Results for crystals that contain oxygen: elastic constant C44 and birefringence

Using VASP 6.6.1 with LDA, we calculated the elastic constant C44 and birefringence of 11 crystals that contain oxygen. The table summarizes the values.

```
crystal    structure  C44 (GPa)  birefringence, extraordinary less ordinary index
TiO2          rutile        124                                             0.241
ScAlO3           R-3        114                                            −0.062
ScAlO3           R32        111                                            −0.067
HfO2          rutile        108                                             0.134
Ba2ZrSnO6      Fm-3m         94                                             0.000
AlInO3           R32         89                                            −0.077
MgSnO3           R-3         79                                            −0.091
ScInO3           R3c         75                                            −0.070
LiTaO2      P6_3/mmc         71                                            −1.153
HfO2        P4_2/nmc         44                                            −0.095
NaTi2BiO6       P4mm          9                                            −0.088
```

The elastic constant C44 and the birefringence mostly move in the same direction. A crystal with a higher elastic constant C44 usually also has a higher birefringence. Compare ScAlO3 (R-3) and HfO2 (rutile): the elastic constant C44 is higher for ScAlO3 (R-3) (114 GPa as opposed to 108 GPa), yet the birefringence of ScAlO3 (R-3) is lower, at -0.062 against 0.134. Splitting the table by whether the crystals contain aluminium gives 3 crystals with a mean elastic constant C44 of 105 GPa, and a mean of 76 GPa for the rest.